Calculated Poisson's ratios of crystals of space group Pmmn

Below are 7 crystals of space group Pmmn. Their Poisson's ratios were computed at the PBE level with VASP 6.6.1. The calculations do not produce the mean atomic mass. That value is fixed by the composition of each crystal.

<table>
<tr><th>crystal</th><th>Poisson's ratio</th><th>mean atomic mass (u)</th></tr>
<tr><td>MgCo2O4</td><td>0.3730</td><td>29</td></tr>
<tr><td>CaCdF4</td><td>0.3325</td><td>38</td></tr>
<tr><td>NiSi</td><td>0.3312</td><td>43</td></tr>
<tr><td>ScInN2</td><td>0.2539</td><td>47</td></tr>
<tr><td>Ni3Si2Ge</td><td>0.3390</td><td>51</td></tr>
<tr><td>BaSrCl4</td><td>0.3298</td><td>61</td></tr>
<tr><td>NiPd</td><td>0.3482</td><td>83</td></tr>
</table>

For MgCo2O4 the Poisson's ratio is 0.3730, the highest value in the table. For ScInN2 it is 0.2539, the lowest value. Plotting the Poisson's ratio against the mean atomic mass would give a scattered picture. In this table the two show no clear connection.